### Calculated values for films with (001) faces: work function and density of states near the Fermi level

Each of the 16 films with (001) faces in the table has been treated with r2SCAN in VASP, and the work function and density of states near the Fermi level given there are the results of these calculations. The structures used here are those obtained from a preceding relaxation with PBEsol.

| crystal | crystal structure | film | work function (eV) | DOS within 0.2 eV of the Fermi level (states/eV per atom) |
|---|---|---|---|---|
| Ti2CrN3(001) | Immm | 13.2 Å | 3.3 | 0.3 |
| LuBi(001) | rock salt | 9.2 Å | 3.7 | 0.1 |
| Ta(001) | bcc | 14.8 Å | 3.8 | 0.9 |
| TaB(001) | Cmcm | 4.7 Å | 3.9 | 0.3 |
| Ta2NbV2C5(001) | Immm | 15.3 Å | 4.1 | 0.5 |
| Ta2NbSi6(001) | C222 | 13.1 Å | 4.2 | 0.6 |
| Hf2Au(001) | I4/mmm | 17.3 Å | 4.2 | 1.0 |
| MoB(001) | Cmcm | 4.6 Å | 4.2 | 0.7 |
| Cu(001) | – | 7 Å, Cu at the surface | 4.5 | 0.3 |
| NiCu6(001) | C2/m | 22.5 Å | 4.5 | 0.4 |
| SrRuO3(001) | Pnma | 11.1 Å | 4.6 | 0.9 |
| NiSbS(001) | P2_13 | 8.8 Å | 4.6 | 0.4 |
| Ni3IrSi4(001) | – | 11 Å, Ir at the surface | 4.7 | 0.3 |
| IrSi(001) | Pnma | 12.5 Å | 4.9 | 0.4 |
| YB12(001) | Fm-3m | 11.2 Å | 5.4 | 0.2 |
| Pt2Rh3(001) | – | 9 Å, Pt at the surface | 5.6 | 1.5 |

No clear relation between work function and density of states near the Fermi level emerges from this table. The work function ranges from 3.3 eV for Ti2CrN3(001) to 5.6 eV for Pt2Rh3(001).